We ran MACE-MPA-0 calculations in MACE 0.3.16 for 13 point defects in crystals that contain titanium, and the table gives their defect formation energy and maximum shift of a host atom.

```
crystal	crystal structure	defect	defect formation energy (eV)	max. shift of a host atom (Å)
TiIrO4	Cmmm	Ti vacancy, cell of 23 atoms	8.6	0.219
ZrHf2TiO8	Pm	O vacancy (next to 3 Hf and 1 Zr), cell of 23 atoms	5.9	0.169
ZrTi2Pb3O9	P4mm	O vacancy (site 1 of 6), cell of 29 atoms	5.4	0.206
Ti4CN3	P4/mmm	C interstitial, cell of 33 atoms	5.0	1.083
SrTiO3	P4mm	O vacancy (4-fold site), cell of 39 atoms	4.7	0.185
TiMoN2	P6_3/mmc	Ti vacancy, cell of 31 atoms	2.8	0.087
Zr2Hf2TiN5	C2/m	Hf vacancy, cell of 29 atoms	2.7	0.127
TiNiSi4	R-3m	Ni vacancy, cell of 23 atoms	1.9	0.164
Ti5Ge3	P6_3/mcm	Ti vacancy (8-fold site), cell of 31 atoms	1.2	0.074
Ti2NiMo	Heusler	Ti-on-Ni antisite, cell of 32 atoms	1.1	0.041
HfTiCN	R3m	H interstitial, cell of 29 atoms	1.0	0.142
TiTaRu2	P4/mmm	Ta-on-Ru antisite, cell of 32 atoms	0.9	0.054
Zr2HfTiO8	Immm	Hf-on-Zr antisite, cell of 36 atoms	-0.7	0.033
```

The maximum shift of a host atom and the defect formation energy tend to rise together: a larger maximum shift of a host atom usually comes with a higher defect formation energy. The C interstitial in Ti4CN3 and the O vacancy in ZrHf2TiO8 go against this. The maximum shift of a host atom is 1.083 Å for the C interstitial in Ti4CN3 and 0.169 Å for the O vacancy in ZrHf2TiO8, while the defect formation energy is 5.0 eV for the C interstitial in Ti4CN3 and 5.9 eV for the O vacancy in ZrHf2TiO8, so the C interstitial in Ti4CN3 has the lower defect formation energy despite its larger maximum shift of a host atom.